The table below lists the ionisation energy and surface energy of 10 films that contain iodine, all calculated with r2SCAN in GPAW.

\begin{tabular}{lrrrr}
\hline
crystal & crystal structure & film & ionisation energy (eV) & surface energy (J/m²) \\
\hline
Ca3H2I4(100) & I4/mmm & 4.5 Å & 6.5 & 0.230 \\
KIO3(11-20) & R3m & 6.2 Å & 6.4 & 0.199 \\
AuTeI(001) & P2\_1/c & 10.7 Å & 6.2 & 0.180 \\
CsICl2(10-10) & R-3m & 7.2 Å & 6.2 & 0.116 \\
CsI3(001) & Pnma & 10.5 Å & 6.2 & 0.091 \\
Cs2SnI6(111) & Fm-3m & 20.0 Å & 5.9 & 0.066 \\
Cs2ZrI6(111) & Fm-3m & 20.0 Å & 5.9 & 0.062 \\
CsBaI3(001) & Pnma & 10.1 Å & 5.8 & 0.151 \\
Cs2IBr(110) & P4/mmm & 6.2 Å & 5.4 & 0.140 \\
SrZrPI(11-20) & R3m & 4.0 Å & 2.6 & 0.695 \\
\hline
\end{tabular}

Comparing ionisation energy with surface energy, we find no clear relation between the two in this table. The highest surface energy in the table belongs to SrZrPI(11-20) (0.695 J/m²). The lowest belongs to Cs2ZrI6(111) (0.062 J/m²). If we pick out the 6 crystals that contain caesium, their mean surface energy is 0.104 J/m², compared with 0.326 J/m² for the remaining ones.